Films with (010) faces that contain oxygen: calculated electron affinity, ionisation energy and minimum direct gap

The electron affinity, ionisation energy and minimum direct gap given below for 7 films with (010) faces that contain oxygen were obtained from PBEsol calculations performed with SIESTA. Structural relaxation had been carried out with PBE before the present calculations.

```
crystal         crystal structure    film  electron affinity (eV)  ionisation energy (eV)  minimum direct gap (eV)
SiGeO4(010)                  Cmmm  12.4 Å                   5.910                    7.85                    1.943
TiO2(010)                    Pbca   9.3 Å                   5.146                    7.73                    2.586
YTaO4(010)                   P2/c   5.5 Å                   2.930                    7.49                    4.563
HfSiO4(010)                  Cmmm   6.6 Å                   5.347                    7.30                    1.950
ZrHfO4(010)                    Pc  10.1 Å                   3.600                    6.89                    3.363
Si2N2O(010)                Cmc2_1   5.5 Å                   3.838                    6.40                    2.689
Ba2LaTaO6(010)               C2/m   6.1 Å                   1.630                    4.24                    2.671
```

As a rule, though not in every case, the minimum direct gap is smaller for crystals whose electron affinity is larger. ZrHfO4(010) and Ba2LaTaO6(010) provide a counterexample. The electron affinity of ZrHfO4(010) is larger (3.600 eV against 1.630 eV), but the minimum direct gap of ZrHfO4(010) is larger (3.363 eV against 2.671 eV). YTaO4(010) shows the largest minimum direct gap of all entries, 4.563 eV. At the other end of the range lies SiGeO4(010), with 1.943 eV. The mean minimum direct gap is 2.194 eV for the 3 crystals that contain silicon and 3.296 eV for those that do not.